## Crystals that contain gallium: formation energy and band gap

Calculated formation energy and band gap for 9 crystals that contain gallium follow. Method: PBE+D3(BJ), program: unnamed code.

```
crystal,formation energy (eV/atom),band gap (eV)
Ga2PN (P-6m2),0.441,0.000
Ga2CdPb2 (Cmmm),0.178,0.000
Ga2Au2Se3S (P3m1),-0.113,0.000
TaGaTe4 (P2/m),-0.185,0.000
Ga2In2TeSe3 (R3m),-0.412,0.000
Al3GaTe2Se2 (P3m1),-0.448,0.803
Al3GaIn4Se6S2 (P3m1),-0.577,0.956
Al6Ga2Te2Se3S3 (P3m1),-0.586,0.777
ScGaN2 (P-4m2),-1.032,1.931
```

The highest formation energy in the table belongs to Ga2PN (0.441 eV/atom), the lowest to ScGaN2 (-1.032 eV/atom). Formation energy and band gap tend to move in opposite directions: where formation energy is higher, band gap is usually smaller. Al3GaTe2Se2 and Al6Ga2Te2Se3S3 go against this tendency. Al3GaTe2Se2 has the higher formation energy (-0.448 eV/atom against -0.586 eV/atom), yet its band gap is larger: 0.803 eV against 0.777 eV.